## Calculated density of states near the Fermi level and change in volume per atom for point defects in crystals that contain gold

This table collects calculated density of states near the Fermi level and change in volume per atom for 10 point defects in crystals that contain gold. The calculations used r2SCAN and were carried out in VASP.

| crystal | crystal structure | defect | DOS within 0.4 eV of the Fermi level (states/eV per atom) | change in volume (%) |
|---|---|---|---|---|
| LuAu | CsCl type | 25% Zr | 0.609 | -1.74 |
| AuSn | NiAs type | Mo-doped, cell of 32 atoms | 0.361 | -0.77 |
| InAu3 | Pmmn | 12.5% Ga | 0.286 | -0.61 |
| AuSb2 | Pa-3 | 12.5% Zn | 0.375 | -0.40 |
| InAuO2 | R-3m | 7.14% N | 0.258 | -0.27 |
| SrAuSi3 | I4mm | Zn-doped, cell of 25 atoms | 0.235 | -0.26 |
| AgAu3 | Cu3Au type | Mg-doped, cell of 32 atoms | 0.282 | -0.13 |
| CuAu3 | Cu3Au type | Li-doped, cell of 32 atoms | 0.280 | 0.11 |
| Cu2AuSn | Amm2 | 25% Li | 0.257 | 0.14 |
| ZnAu | CsCl type | 12.5% In | 0.238 | 2.56 |

As a rule, the change in volume per atom falls as the density of states near the Fermi level rises, although individual crystals deviate. Mg-doped AgAu3 is an exception to this: its density of states near the Fermi level is higher than that of InAuO2 with 7.14% N (0.282 states/eV per atom against 0.258 states/eV per atom), yet its change in volume per atom is larger (-0.13 % against -0.27 %). With density of states near the Fermi level values of 0.235 states/eV per atom and 0.238 states/eV per atom, Zn-doped SrAuSi3 and ZnAu with 12.5% In are close in density of states near the Fermi level. Their change in volume per atom values, -0.26 % and 2.56 %, are not.